**Computed elastic constant C33, Young's modulus and Poisson's ratio of selected crystals of three elements**

We calculated the elastic constant C33, Young's modulus and Poisson's ratio of 16 crystals of three elements with SevenNet-0, using SevenNet. The table shows the results.

```
crystal    structure  C33 (GPa)  Young's modulus (GPa)  Poisson's ratio
MnNi2Pd       I4/mmm     140.35                     92           0.3865
ScAlO3           R3m     296.53                    230           0.2973
Cu3AgPt          R3m     193.35                    108           0.3736
Al2GeSe        I-42d      57.79                     46           0.3403
In2AsP          P3m1      81.29                     61           0.3029
InCoCu          P3m1     186.29                    110           0.3673
ZnNiTe2          R3m      65.31                     24           0.4044
Zr3Cu4Pb2      P-62m     111.72                     51           0.4079
ScHfC2          R-3m     356.08                    314           0.2580
K2ZnH4        I4/mmm      30.50                     38           0.2588
Mg2TeS          P3m1      64.47                     42           0.3297
TaNbCo2       P4/mmm     217.18                     55           0.4470
TaW2Mo        P4/mmm     335.63                    140           0.4174
LiErAg2       P4/mmm      78.95                     49           0.3440
Co3Ni3Cu2       P4mm     196.59                    146           0.3509
Ta6CN2         P-31m     374.15                    218           0.3677
```

ScHfC2 has the highest Young's modulus in the table, 314 GPa, and ZnNiTe2 has the lowest, 24 GPa. Crystals with a higher elastic constant C33 mostly have a higher Young's modulus as well. The tendency does not hold for TaNbCo2 and InCoCu. Although the elastic constant C33 of TaNbCo2 is higher (217.18 GPa against 186.29 GPa), its Young's modulus is lower (55 GPa against 110 GPa).